### Values of elastic constant C44 and transverse speed of sound for crystals that contain yttrium

Here 7 crystals that contain yttrium are listed with elastic constant C44 and transverse speed of sound. These values were calculated in UPET 0.3.1 with PET-OMat-S.

```
crystal,structure,C44 (GPa),transverse speed of sound (km/s)
YCoIrSi2,I-4m2,99.2,3.368
YTiO3,cubic perovskite,21.3,2.948
YNbFe4,F-43m,53.7,2.515
Y2AlInN4,P-4m2,53.8,2.975
YGaIn3N5,R3m,26.0,2.567
YAlN2,R-3m,94.5,3.939
YVAl6,I4mm,66.2,4.027
```

The transverse speed of sound ranges from 2.515 km/s for YNbFe4 to 4.027 km/s for YVAl6. The elastic constant C44 and the transverse speed of sound tend to rise together in this table. The tendency fails for YCoIrSi2 and YVAl6. The elastic constant C44 is 99.2 GPa for YCoIrSi2 and 66.2 GPa for YVAl6. The transverse speed of sound is 3.368 km/s for YCoIrSi2 and 4.027 km/s for YVAl6, so that of YCoIrSi2 is lower. Another departure from the tendency involves YNbFe4 and YTiO3. Of the two, YNbFe4 has the higher elastic constant C44 (53.7 GPa versus 21.3 GPa). Its transverse speed of sound is lower, however, with 2.515 km/s versus 2.948 km/s for YTiO3. Split the table by whether the crystals contain aluminium. The 3 that do have a mean transverse speed of sound of 3.647 km/s. The others have a mean of 2.849 km/s.